Net spin moments per atom for a set of crystals of four elements

We ran r2SCAN calculations in the unnamed code for 11 crystals of four elements and report their net spin moments per atom in the following table. Before these calculations, the structures had been relaxed with PBEsol. The mean atomic mass is not a result of the calculations. It follows directly from the formula.

```
crystal	structure	net moment per atom (μB)	mean atomic mass (u)
Ca2ZrRuO6	I4/m	0.2	36.84
Ti2Fe8WMo	P3m1	1.3	68.52
Ti3Nb2Cr3N8	Pm	0.4	37.34
AlIn3Co2Ni2	I4mm	0.3	75.84
HfCrCN	P3m1	0.6	64.13
Ta2NbVSe16	I422	0.1	88.46
EuAlPtGe2	Imm2	1.4	103.86
Zr3CrMo2N6	P3m1	0.2	50.13
Mn3Co2PtGe6	Cmmm	0.5	76.13
Ta2NbCrN4	P3m1	0.4	70.35
CrCdSeS	R3m	0.0	68.86
```

Of all entries, EuAlPtGe2 has the largest net spin moment per atom (1.4 μB), while CrCdSeS has the smallest (0.0 μB). The net spin moment per atom does not follow the mean atomic mass in any clear way in this set.